Crystals that contain germanium compared by volumes per atom

For 16 crystals that contain germanium, volumes per atom were calculated with PET-OMat-S in UPET 0.3.1 and are tabulated below. Mean atomic masses are taken from the formulas rather than computed.

```
crystal	volume per atom (Å³)	mean atomic mass (u)
GeSn2Pb (P-4m2)	35.0	129.3
Ag2HgGeTe3Se (Cm)	31.8	118.8
HfGeSnC (R3m)	21.1	95.5
Ta2Ge2BiSb (P4mm)	20.1	139.7
LaCoAgGe2 (I-4m2)	19.4	90.2
PdSiGe (I-4m2)	17.7	69.0
HfTiGe2 (Pmmn)	17.6	92.9
PtGe (P2_13)	16.9	133.9
VGe2B (P3m1)	15.4	51.8
MnGaGe (P4/nmm)	15.2	65.8
Pd6SiGe2 (P-6)	15.2	90.2
CoIr3Si2Ge2 (P4mm)	14.2	104.6
ZrNbGe2O6 (Pmm2)	14.2	42.5
CoNiSi3Ge (R3m)	13.6	45.8
Ni4SiGe3 (Pm)	13.3	60.1
Hf3GeO8 (P2/m)	12.0	61.3
```

Crystals with a higher mean atomic mass mostly have a larger volume per atom as well. An exception is CoIr3Si2Ge2: its mean atomic mass is higher than that of PdSiGe (104.6 u against 69.0 u), yet its volume per atom is smaller (14.2 Å³ against 17.7 Å³). Extremes of volume per atom: GeSn2Pb at 35.0 Å³ and Hf3GeO8 at 12.0 Å³.

Whether every one of these crystals can be made is not shown by these calculations. Some exist only on paper.